## Point defects in crystals that contain iron: density of states near the Fermi level and maximum atomic spin moment

For 10 point defects in crystals that contain iron, the density of states near the Fermi level and maximum atomic spin moment shown below come from calculations with LAK, run in VASP. Before these calculations, the crystal structures had been relaxed with PBEsol.

| crystal | crystal structure | defect | DOS within 0.4 eV of the Fermi level (states/eV per atom) | max. spin moment of an atom (μB) |
|---|---|---|---|---|
| TaFe2 | cubic Laves | Fe-on-Ta antisite, cell of 24 atoms | 0.71 | 3.09 |
| Ga2Fe6C | P4/mmm | 25% Zn | 0.59 | 2.77 |
| Fe3N | P6_322 | C interstitial, cell of 25 atoms | 0.67 | 2.69 |
| Fe2Co3Ni3 | P4mm | 25% Ru | 0.59 | 3.11 |
| Fe7Co | Im-3m | 14.3% Zn | 0.32 | 2.80 |
| Fe | bcc | Nb-doped, cell of 32 atoms | 0.57 | 2.71 |
| Fe5Ni3 | C222 | 20% Zn, +2% biaxial strain in the (001) plane | 0.62 | 3.00 |
| MnFe3Ni2 | P4/mmm | 25% Cu | 0.42 | 3.15 |
| Fe3Ge | Cu3Au type | 25% As | 0.37 | 2.75 |
| FeNi | P4/mmm | 25% Cu | 0.49 | 2.93 |

The Fe-on-Ta antisite in TaFe2 tops the list for density of states near the Fermi level with 0.71 states/eV per atom, while Fe7Co with 14.3% Zn comes last with 0.32 states/eV per atom. Set side by side, the densities of states near the Fermi level and maximum atomic spin moments in the table do not follow each other in any obvious way.